For 14 crystals of three elements, PBEsol calculations in VASP yield the mean nearest-neighbour distance and density shown in the table.

| crystal | structure | mean nearest-neighbour distance (Å) | density (g/cm³) |
|---|---|---|---|
| BaFeO3 | cubic perovskite | 2.11 | 6.73 |
| Ta5V3N8 | Amm2 | 2.13 | 12.44 |
| V6CoNi | Pm-3 | 2.36 | 7.22 |
| Ga5SbP6 | P1 | 2.37 | 4.35 |
| Y4InN5 | Immm | 2.39 | 6.42 |
| Al5Cu4Pt3 | Cmm2 | 2.44 | 9.62 |
| Pd3Pb2S2 | R-3m | 2.50 | 9.41 |
| HfMoSe4 | Cmmm | 2.52 | 7.12 |
| ZnCu6Bi | P-6m2 | 2.56 | 9.97 |
| CaMnSi | P4/nmm | 2.57 | 3.56 |
| In2SbAs | I-42d | 2.69 | 5.66 |
| Tl2PbSe3 | C2/m | 2.94 | 8.70 |
| ThSbSe | P4/nmm | 3.00 | 9.27 |
| BaSrBi | Imm2 | 3.48 | 5.90 |

At 12.44 g/cm³, the density of Ta5V3N8 is the highest in the set. CaMnSi has the lowest, 3.56 g/cm³. We see no clear trend linking the mean nearest-neighbour distance to the density in these data. With a mean nearest-neighbour distance of 2.52 Å for HfMoSe4 and 2.57 Å for CaMnSi, the two match closely, yet their densities differ clearly: 7.12 g/cm³ against 3.56 g/cm³.